For 17 crystals that contain caesium, the band gap, mean nearest-neighbour distance and maximum zone-centre phonon frequency without LO shift were calculated at the PBE level in the unnamed plane-wave code. The results are tabulated below. The mean atomic mass column was taken from the formula, not from the calculations.

```
crystal	band gap (eV)	mean atomic mass (u)	mean nearest-neighbour distance (Å)	max. phonon at Γ, no LO shift (cm⁻¹)
CsAu (CsCl type)	1.1	164.9	3.786	47.1
CsAu3SbCl (P3m1)	0.7	146.8	2.779	208.7
CsAu3PCl (P3m1)	0.6	131.7	2.592	362.3
CsCuAuI3 (Ama2)	1.1	129.0	2.928	130.3
Cs2SnI6 (Fm-3m)	0.3	127.3	3.210	150.1
Cs2IBr (R-3m)	3.9	118.2	3.771	67.9
Cs2GaCuI6 (Fm-3m)	0.0	116.0	3.116	111.4
Cs2RbGe3I9 (P-3m1)	0.6	114.1	3.239	134.5
Cs2ScCuI6 (Fm-3m)	1.5	113.6	3.161	174.6
CsCuAuBr3 (Ama2)	1.0	105.5	2.691	209.1
Cs2PtC2 (P-3m1)	1.2	97.0	2.253	1777.9
CsAgO (I4/mmm)	1.5	85.6	2.393	463.6
Cs3RbPt2Cl12 (P-4m2)	2.0	72.2	2.654	318.0
Cs2PtF6 (P-3m1)	2.6	63.9	2.247	544.0
Cs2ZrCl6 (Fm-3m)	3.7	63.3	2.781	307.2
Cs3FeF6 (Fm-3m)	1.6	56.9	2.352	480.4
CsS2O6 (R-3m)	0.8	32.6	1.850	732.3
```

Cs2PtC2 came out with the highest maximum zone-centre phonon frequency without LO shift, 1777.9 cm⁻¹. At the other end, CsAu gave 47.1 cm⁻¹. In most cases, the crystals with the larger mean nearest-neighbour distance showed the lower maximum zone-centre phonon frequency without LO shift. Against the tendency, Cs2SnI6 shows a larger mean nearest-neighbour distance than CsCuAuI3 (3.210 Å vs. 2.928 Å), while its maximum zone-centre phonon frequency without LO shift is higher (150.1 cm⁻¹ vs. 130.3 cm⁻¹). Averaged over the 3 crystals that contain platinum, the maximum zone-centre phonon frequency without LO shift was 880.0 cm⁻¹. For the rest it was 255.7 cm⁻¹.